The table lists the basal-plane phonon-limited resistivity at 300 K, formation energy, c-axis Drude plasma energy and c-axis product of resistivity and mean free path of 7 crystals that contain nickel, calculated with r2SCAN in the unnamed plane-wave code.

```
crystal   structure  basal-plane phonon-limited resistivity at 300 K (μΩ cm)  formation energy (eV/atom)  c-axis Drude plasma energy (eV)  c-axis product of resistivity and mean free path (×10⁻¹⁶ Ω m²)
NiRu2         P-62m                                                     29.0                      0.1342                             5.38                                                            5.47
NiRu5         P-6m2                                                     10.1                      0.0612                             6.15                                                            6.96
NiS       NiAs type                                                     54.8                     −0.3691                             5.57                                                            7.33
Ni4Mo          I4/m                                                     38.8                     −0.0378                             3.80                                                            8.83
NbAl3Ni2     P4/mmm                                                     12.8                     −0.5883                             4.92                                                           12.11
NiAuPdSn       P3m1                                                     14.1                     −0.0549                             4.40                                                           14.41
Al3Ni2Ru     P4/mmm                                                      7.8                     −0.7140                             3.74                                                           26.29
```

The lowest formation energy, −0.7140 eV/atom, belongs to Al3Ni2Ru, and the highest, 0.1342 eV/atom, to NiRu2. The c-axis product of resistivity and mean free path broadly decreases as the formation energy increases across the table. The trend does not hold for Ni4Mo relative to NiS. The formation energy is higher for Ni4Mo (−0.0378 eV/atom) than for NiS (−0.3691 eV/atom), while the c-axis product of resistivity and mean free path is larger for Ni4Mo (8.83 ×10⁻¹⁶ Ω m²) than for NiS (7.33 ×10⁻¹⁶ Ω m²).